### Crystals that contain oxygen: calculated elastic constant C44 and shear modulus

We collect here the elastic constant C44 and shear modulus of 20 crystals that contain oxygen. Each value was computed with r2SCAN+D3(BJ) using VASP.

| crystal | structure | C44 (GPa) | shear modulus (GPa) |
|---|---|---|---|
| MgO | rock salt | 161.32 | 144.18 |
| BaSnO3 | cubic perovskite | 106.15 | 106.56 |
| SrSnO3 | cubic perovskite | 95.92 | 105.31 |
| CaSnO3 | cubic perovskite | 79.35 | 95.78 |
| CaO | rock salt | 78.88 | 84.87 |
| SrO | rock salt | 55.35 | 61.93 |
| PbO2 | rutile | 49.02 | 47.93 |
| TeO2 | rutile | 47.85 | 49.13 |
| Bi2O3 | Fd-3m | 25.29 | 21.88 |
| BaTl2O2 | R-3m | 18.17 | 14.84 |
| SrTl2O2 | R-3m | 16.63 | 19.90 |
| HO | P4_12_12 | 16.16 | 19.06 |
| As2O3 | Fd-3m | 13.91 | 11.57 |
| NiO2 | P6_3mc | 12.48 | 51.34 |
| CO2 | rutile | 9.88 | 5.29 |
| SiO2 | CdI2 type | 9.40 | 67.49 |
| P2O3 | Fd-3m | 7.52 | 5.61 |
| SeCO | R3m | 2.88 | 4.50 |
| CSO | R3m | 2.64 | 4.38 |
| Cu2O | Pn-3m | 2.26 | 3.38 |

In most cases, a higher shear modulus goes with a higher elastic constant C44. A counterexample is found in SiO2 and BaTl2O2. With 67.49 GPa against 14.84 GPa, SiO2 has the higher shear modulus. With 9.40 GPa against 18.17 GPa, its elastic constant C44 is still lower than that of BaTl2O2. The tendency also fails for NiO2 and Bi2O3. Of the two, NiO2 has the higher shear modulus, at 51.34 GPa, while Bi2O3 has 21.88 GPa. The elastic constant C44 of NiO2, at 12.48 GPa, is lower than that of Bi2O3, at 25.29 GPa.